Calculated linear thermal expansion coefficient at 300 K, volume per atom, bulk modulus and Grüneisen parameter for crystals that contain phosphorus

We calculate the linear thermal expansion coefficient at 300 K, volume per atom, bulk modulus and Grüneisen parameter of 17 crystals that contain phosphorus with PET-OMAD-S, using UPET, and collect the results below.

\begin{tabular}{lrrrrr}
\hline
crystal & structure & linear thermal expansion at 300 K (×10⁻⁶/K) & volume per atom (Å³) & bulk modulus (GPa) & Grüneisen parameter at 300 K \\
\hline
Si2P2O & Cmc2\_1 & -2 & 18.2 & 32 & -0.07 \\
B3PN2 & I-4m2 & 3 & 7.6 & 260 & 0.95 \\
AlBPN & P3m1 & 3 & 11.4 & 166 & 0.73 \\
GaB2P3 & P3m1 & 3 & 14.1 & 123 & 0.60 \\
AlIn2P3 & Imm2 & 4 & 23.6 & 70 & 0.56 \\
In4BiP3 & I-42m & 4 & 28.0 & 53 & 0.51 \\
Ga3SbP2 & I-4m2 & 4 & 22.6 & 66 & 0.53 \\
TaP2 & C2/m & 5 & 15.6 & 161 & 0.96 \\
Ga2InP3 & I-4m2 & 5 & 21.8 & 72 & 0.62 \\
AlIn2Sb2P & I-4m2 & 5 & 29.5 & 51 & 0.60 \\
CdP4 & P2\_1/c & 6 & 20.1 & 61 & 0.65 \\
Ga4Sb3P & P-43m & 7 & 26.2 & 54 & 0.74 \\
YRu2P2 & I4/mmm & 9 & 15.2 & 166 & 1.93 \\
LuScP2O8 & I-4m2 & 10 & 11.0 & 155 & 1.72 \\
Sc2SbP & P4/mmm & 11 & 21.4 & 85 & 1.51 \\
LiZnP & half-Heusler & 17 & 15.2 & 68 & 1.45 \\
K4Mg4SbP3 & I4mm & 23 & 26.3 & 27 & 1.26 \\
\hline
\end{tabular}

B3PN2 has the highest bulk modulus in the table, at 260 GPa, and K4Mg4SbP3 the lowest, at 27 GPa. The volume per atom and the bulk modulus mostly move in opposite directions across the table.

AlIn2P3 and Si2P2O go the other way. AlIn2P3 has the larger volume per atom, 23.6 Å³ against 18.2 Å³, and still its bulk modulus is higher, 70 GPa against 32 GPa. We see a further exception in Sc2SbP versus LiZnP. The volume per atom of Sc2SbP is larger (21.4 Å³ against 15.2 Å³ for LiZnP), and still the bulk modulus of Sc2SbP is higher, at 85 GPa against 68 GPa. Splitting the table, the 3 crystals that contain boron give a mean bulk modulus of 183 GPa, the remaining ones 80 GPa.

Calculations like these leave open whether every listed crystal can be made, and some exist only on paper.